We calculated the density and band gap of 7 crystals of space group P-4m2 with PBEsol+U. The calculations were run in VASP, and the results are collected in the table below.

\begin{tabular}{lrr}
\hline
crystal & density (g/cm³) & band gap (eV) \\
\hline
ZrTiO4 & 5.4 & 2.83 \\
MnCdTe2 & 5.3 & 0.81 \\
ZrTiS4 & 3.9 & 0.53 \\
ZnPbTe2 & 6.1 & 0.25 \\
HgZnTe2 & 7.0 & 0.18 \\
ZrTiSe4 & 5.7 & 0.16 \\
Cd2SeO & 6.3 & 0.00 \\
\hline
\end{tabular}

Broadly, the density moves against the band gap: a larger band gap mostly goes with a lower density. ZrTiO4 and ZrTiS4 show an exception. The band gap is larger for ZrTiO4 (2.83 eV, against 0.53 eV for ZrTiS4), yet the density of ZrTiO4 is higher: 5.4 g/cm³ against 3.9 g/cm³.